Silicon-doped crystals: maximum gap near the Fermi level, change in volume per atom, substitution energy and distance to the site's neighbours

The table lists maximum gap near the Fermi level, change in volume per atom, substitution energy and distance to the site's neighbours for 14 silicon-doped crystals. All values were calculated at the PBEsol level with the unnamed plane-wave code.

| crystal | crystal structure | defect | max. gap near the Fermi level (eV) | change in volume (%) | substitution energy (eV) | mean distance to neighbours (Å) |
|---|---|---|---|---|---|---|
| Al2SbP | P-4m2 | Si-doped, cell of 32 atoms | 0.35 | −1.590 | 1.00 | 2.42 |
| AlGa5As3P3 | Pm | Si-doped, cell of 24 atoms | 0.85 | −0.184 | 1.57 | 2.39 |
| Al2O3 | R3m | Si-doped, cell of 35 atoms | 3.77 | 1.256 | 4.22 | 1.89 |
| CdGeP2 | I-42d | Si-doped, cell of 32 atoms | 0.64 | 0.463 | 1.37 | 2.46 |
| Sc2Ge2O7 | C2/m | Si-doped, cell of 33 atoms | 4.43 | −1.685 | −3.49 | 1.64 |
| AlGa7N8 | Cm | Si-doped, cell of 48 atoms | 0.91 | 3.142 | 5.63 | 2.25 |
| Ga5As3P2 | R3m | Si-doped, cell of 40 atoms | 0.64 | −0.224 | 1.24 | 2.37 |
| GaIn3O6 | R3 | Si-doped, cell of 40 atoms | 1.21 | −1.439 | −1.85 | 1.86 |
| BeSnAs2 | I-42d | Si-doped, cell of 32 atoms | 0.62 | −1.862 | 0.04 | 2.41 |
| Al2GaInO6 | Cm | Si-doped, cell of 40 atoms | 2.67 | −2.367 | −1.34 | 1.83 |
| Sc3Ga2InN6 | Cm | Si-doped, cell of 24 atoms | 1.32 | −1.926 | −0.25 | 2.01 |
| Zn3Al2SnO8 | Cm | Si-doped, cell of 28 atoms | 1.39 | 0.478 | 2.14 | 1.76 |
| CaC2 | C2/m | Si-doped, cell of 72 atoms | 0.77 | 0.646 | 1.94 | 1.69 |
| CdTe | wurtzite | Si-doped, cell of 36 atoms | 0.54 | −1.594 | 3.14 | 2.55 |

- Si-doped AlGa7N8 has the highest substitution energy here (5.63 eV). Si-doped Sc2Ge2O7 has the lowest (−3.49 eV).
- Crystals with a higher substitution energy mostly have a larger change in volume per atom as well.
- Compare Si-doped CdTe (substitution energy 3.14 eV, change in volume per atom −1.594 %) with Si-doped CdGeP2 (substitution energy 1.37 eV, change in volume per atom 0.463 %). Here the crystal with the higher substitution energy has the smaller change in volume per atom.
- Averaged over the 3 crystals that contain indium, the substitution energy is −1.15 eV. For the rest it is 1.71 eV.